Calculations with PW91 in ABINIT give the volume per atom and minimum direct gap of the 6 crystals that contain zinc listed below.

| crystal | structure | volume per atom (Å³) | minimum direct gap (eV) |
|---|---|---|---|
| Zn2TeSe | P3m1 | 26.46 | 0.42 |
| ZnCdTe2 | R3m | 32.72 | 0.60 |
| ZnCdSe2 | R3m | 26.47 | 0.58 |
| ZnO | wurtzite | 12.24 | 0.76 |
| ZnO | rock salt | 10.06 | 2.06 |
| Zn2TeSe | P-4m2 | 26.39 | 0.83 |

As a rule, though not without exceptions, a larger minimum direct gap goes with a smaller volume per atom in this table. ZnCdTe2 and Zn2TeSe (P3m1) go against the tendency. With 0.60 eV against 0.42 eV, the minimum direct gap of ZnCdTe2 is larger, while its volume per atom, 32.72 Å³, is larger than that of Zn2TeSe (P3m1), 26.46 Å³.

ZnO (rock salt) has the largest minimum direct gap in the table, 2.06 eV, and Zn2TeSe (P3m1) has the smallest, at 0.42 eV. Averaged over the 3 crystals that contain selenium, the minimum direct gap is 0.61 eV. For the remaining crystals it is 1.14 eV.